### Listing of Fermi velocity and lattice parameter a for crystals of the CsCl type

Runs with PBEsol in GPAW 26.7.0 give the Fermi velocity and lattice parameter a of 11 crystals of the CsCl type shown below.

```json
[
  {"crystal": "GaIn", "mean Fermi velocity (×10⁵ m/s)": 14.5, "a (Å)": 3.516},
  {"crystal": "InGe", "mean Fermi velocity (×10⁵ m/s)": 12.4, "a (Å)": 3.512},
  {"crystal": "LiIn", "mean Fermi velocity (×10⁵ m/s)": 12.4, "a (Å)": 3.339},
  {"crystal": "TaMo", "mean Fermi velocity (×10⁵ m/s)": 7.9, "a (Å)": 3.197},
  {"crystal": "ZrRh", "mean Fermi velocity (×10⁵ m/s)": 5.6, "a (Å)": 3.256},
  {"crystal": "NaS", "mean Fermi velocity (×10⁵ m/s)": 5.2, "a (Å)": 3.345},
  {"crystal": "SrLi", "mean Fermi velocity (×10⁵ m/s)": 5.0, "a (Å)": 4.195},
  {"crystal": "CrNi", "mean Fermi velocity (×10⁵ m/s)": 3.4, "a (Å)": 2.841},
  {"crystal": "NbCo", "mean Fermi velocity (×10⁵ m/s)": 3.2, "a (Å)": 3.044},
  {"crystal": "VPt", "mean Fermi velocity (×10⁵ m/s)": 3.0, "a (Å)": 3.084},
  {"crystal": "RhRu", "mean Fermi velocity (×10⁵ m/s)": 2.9, "a (Å)": 3.029}
]
```

The lattice parameter a is largest for SrLi, at 4.195 Å, and smallest for CrNi, at 2.841 Å. Crystals with a larger lattice parameter a tend to have a higher Fermi velocity as well. Not every pair follows the rule. The lattice parameter a of SrLi is larger than that of LiIn, 4.195 Å against 3.339 Å, yet its Fermi velocity, 5.0 ×10⁵ m/s, is lower than that of LiIn, 12.4 ×10⁵ m/s. Compare also NaS with TaMo: the larger lattice parameter a belongs to NaS at 3.345 Å, against 3.197 Å for TaMo, yet NaS has the lower Fermi velocity, 5.2 ×10⁵ m/s against 7.9 ×10⁵ m/s. The Fermi velocity of LiIn, 12.4 ×10⁵ m/s, differs clearly from that of NaS, 5.2 ×10⁵ m/s, although their lattice parameters a are close (3.339 Å and 3.345 Å).